### Calculated elastic constant C33, formation energy and density of crystals of space group P4/mmm that contain oxygen

The table below lists the elastic constant C33, formation energy and density of 9 crystals of space group P4/mmm that contain oxygen, all calculated with PBE in the unnamed code.

| crystal | C33 (GPa) | formation energy (eV/atom) | density (g/cm³) |
|---|---|---|---|
| Sr2HfNbO6 | 320 | -3.03 | 6.5 |
| LaTi2CuO6 | 292 | -2.63 | 5.5 |
| BaHfAl2O6 | 317 | -2.81 | 7.2 |
| BaNb2PbO6 | 299 | -2.41 | 7.5 |
| Ba2NbBiO6 | 209 | -2.33 | 6.9 |
| KLaNb2O6 | 378 | -2.73 | 5.7 |
| SrGe2PbO6 | 263 | -1.72 | 7.6 |
| HfTiPb2O6 | 293 | -2.36 | 9.0 |
| Ca2ZrTiO6 | 321 | -3.08 | 4.1 |

If we order the crystals by formation energy, the elastic constant C33 mostly decreases along the list, so a higher formation energy tends to come with a lower elastic constant C33. One exception is KLaNb2O6 compared with Sr2HfNbO6. Its formation energy of -2.73 eV/atom exceeds the -3.03 eV/atom of Sr2HfNbO6, while its elastic constant C33 of 378 GPa is higher than the 320 GPa of Sr2HfNbO6. A similar formation energy does not guarantee a similar elastic constant C33. For Ba2NbBiO6 and HfTiPb2O6 the formation energy is -2.33 eV/atom and -2.36 eV/atom, but the elastic constant C33 is 209 GPa and 293 GPa. The elastic constant C33 is highest for KLaNb2O6, at 378 GPa, and lowest for Ba2NbBiO6, at 209 GPa.

With PBE, volumes tend to come out slightly larger than measured, and densities accordingly slightly too low.